The table lists the density and lattice parameter c of 7 crystals of space group Cm that contain oxygen. All values were calculated with LDA in the unnamed plane-wave code.

| crystal | density (g/cm³) | c (Å) |
|---|---|---|
| Ti2SnPb3O9 | 8.7 | 6.84 |
| ZrTi2Pb3O9 | 8.3 | 6.90 |
| La3LuO6 | 7.8 | 6.54 |
| ScAlGaInO6 | 5.5 | 5.87 |
| TiNb2VO8 | 4.7 | 6.53 |
| Be5CdO6 | 4.3 | 7.61 |
| Be5CoO6 | 3.8 | 6.65 |

Across the table, the density does not predict the lattice parameter c in any clear way. Ti2SnPb3O9 has the highest density, at 8.7 g/cm³, and Be5CoO6 the lowest, at 3.8 g/cm³.